**Values of maximum shift of a host atom, defect formation energy and gap between filled and empty levels calculated for germanium interstitials**

Calculated values of maximum shift of a host atom, defect formation energy and gap between filled and empty levels for 10 germanium interstitials are collected in the table. All calculations used PBEsol and were run in VASP.

| crystal | crystal structure | defect | max. shift of a host atom (Å) | defect formation energy (eV) | gap between filled and empty levels (eV) |
|---|---|---|---|---|---|
| Si3Ge3N8 | R3 | Ge interstitial, cell of 29 atoms | 1.3 | 8.11 | 1.3 |
| Ge2SiN4 | Cc | Ge interstitial, cell of 29 atoms | 1.1 | 7.79 | 0.6 |
| Zr2SiGeS2 | P-4m2 | Ge interstitial, cell of 25 atoms | 0.4 | 6.21 | 0.0 |
| Si2GeN4 | P2_1/m | Ge interstitial, cell of 29 atoms | 0.2 | 5.13 | 0.5 |
| Mg2TiGeO6 | R3 | Ge interstitial, cell of 41 atoms | 0.6 | 5.11 | 1.5 |
| Cd4SiGeO8 | P2/m | Ge interstitial, cell of 29 atoms | 0.6 | 4.97 | 0.1 |
| MgGeN2 | R3m | Ge interstitial, cell of 29 atoms | 1.6 | 3.60 | 1.1 |
| Ge | diamond | Ge interstitial, cell of 33 atoms | 0.2 | 3.26 | 0.0 |
| Ge3SnTe4 | Cm | Ge interstitial, cell of 25 atoms | 0.5 | 1.99 | 0.0 |
| Ge2BiSb3Te8 | Pm | Ge interstitial, cell of 29 atoms | 0.5 | 1.12 | 0.0 |

Crystals with a larger gap between filled and empty levels tend to have a larger maximum shift of a host atom as well. One departure from this trend concerns the Ge interstitial in Si2GeN4 and the Ge interstitial in Ge3SnTe4. Although the gap between filled and empty levels of the Ge interstitial in Si2GeN4 is larger (0.5 eV versus 0.0 eV), its maximum shift of a host atom is smaller (0.2 Å versus 0.5 Å). Averaged over the 4 crystals that contain nitrogen, the gap between filled and empty levels is 0.9 eV, against 0.3 eV for the rest.

Energies are for neutral defects, with the pure elements as the source and sink of exchanged atoms.